Calculated mean nearest-neighbour distance and shear modulus of crystals that contain indium

In this example we computed the mean nearest-neighbour distance and shear modulus of 7 crystals that contain indium. Every calculation used LDA and was run in GPAW.

```
crystal,mean nearest-neighbour distance (Å),shear modulus (GPa)
LiIn2AgTe4 (I-4),2.702,13.3
In3AsP2 (P3m1),2.531,32.5
GaInAs2 (P-4m2),2.493,33.8
AlInCdSe4 (I-4),2.449,20.5
ScInN2 (R-3m),2.239,117.2
InN (wurtzite),2.132,57.2
InB3N4 (P-43m),1.690,160.6
```

Of all the crystals, LiIn2AgTe4 had the largest mean nearest-neighbour distance (2.702 Å), while InB3N4 had the smallest (1.690 Å). The shear modulus and the mean nearest-neighbour distance tended to move in opposite directions. Crystals whose shear modulus was higher mostly had a mean nearest-neighbour distance that was smaller. The trend did not hold for every pair. In3AsP2 had the higher shear modulus (32.5 GPa against 20.5 GPa), yet its mean nearest-neighbour distance (2.531 Å) was larger than that of AlInCdSe4 (2.449 Å).